### The elastic constant C11, net spin moment per atom and bulk modulus of crystals that contain cobalt

Using VASP at the PBEsol level, we have calculated the elastic constant C11, net spin moment per atom and bulk modulus of 11 crystals that contain cobalt, and the table below sets them side by side.

| crystal | C11 (GPa) | net moment per atom (μB) | bulk modulus (GPa) |
|---|---|---|---|
| TiNbCo6 (P-6m2) | 409.9 | 0.00 | 249.7 |
| Co3W (Cu3Au type) | 467.4 | 0.14 | 305.2 |
| CoSe2 (Pa-3) | 268.5 | 0.00 | 129.6 |
| CoCu3 (Cu3Au type) | 210.3 | 0.30 | 176.4 |
| MnCo2 (cubic Laves) | 238.1 | 2.21 | 180.0 |
| FeCo2Pt3 (P4/mmm) | 469.6 | 1.26 | 245.9 |
| GaCo2Re (Heusler) | 243.8 | 0.90 | 242.2 |
| FeCo4 (I4/mmm) | 407.3 | 1.76 | 223.8 |
| CoSn (CsCl type) | 151.8 | 0.30 | 137.8 |
| Ti2Al5Co (P4/mmm) | 232.9 | 0.11 | 125.1 |
| GaFeCo2 (Heusler) | 285.3 | 1.25 | 215.6 |

The bulk modulus ranges from 125.1 GPa for Ti2Al5Co up to 305.2 GPa for Co3W. The table suggests that the bulk modulus generally follows the elastic constant C11: crystals whose elastic constant C11 is higher mostly have a bulk modulus that is higher too. CoSe2 is one case that doesn't fit. Its elastic constant C11 of 268.5 GPa is higher than the 210.3 GPa of CoCu3. Its bulk modulus of 129.6 GPa is lower than the 176.4 GPa of CoCu3. We see the same kind of departure in Ti2Al5Co and CoSn. Of the two, Ti2Al5Co has the higher elastic constant C11, with 232.9 GPa against 151.8 GPa for CoSn, and yet the bulk modulus of Ti2Al5Co, 125.1 GPa, is lower than that of CoSn, 137.8 GPa.